### Basal-plane lattice thermal conductivity at 300 K, estimated Vickers hardness and elastic constant C12 of crystals of space group I-4m2

We calculate the basal-plane lattice thermal conductivity at 300 K, estimated Vickers hardness and elastic constant C12 of 6 crystals of space group I-4m2. We use PBEsol and run the calculations in Quantum ESPRESSO. The table below shows the results.

<table>
<tr><th>crystal</th><th>basal-plane lattice thermal conductivity at 300 K (W/(m K))</th><th>estimated Vickers hardness (GPa)</th><th>C12 (GPa)</th></tr>
<tr><td>AlB2N3</td><td>220</td><td>33.49</td><td>40</td></tr>
<tr><td>Al3Sb2As</td><td>31</td><td>4.79</td><td>25</td></tr>
<tr><td>Al2BAsP2</td><td>29</td><td>8.09</td><td>36</td></tr>
<tr><td>Ga2InN3</td><td>96</td><td>12.32</td><td>61</td></tr>
<tr><td>Al2InN3</td><td>112</td><td>13.24</td><td>61</td></tr>
<tr><td>Al3AsP2</td><td>48</td><td>6.61</td><td>35</td></tr>
</table>

Crystals with a higher estimated Vickers hardness mostly have a higher elastic constant C12 as well. An exception is AlB2N3 against Ga2InN3. Its estimated Vickers hardness is higher (33.49 GPa against 12.32 GPa), yet its elastic constant C12 is lower (40 GPa against 61 GPa). Group the crystals. Those that contain nitrogen (3 of them) average 54 GPa in elastic constant C12. The remaining ones average 32 GPa.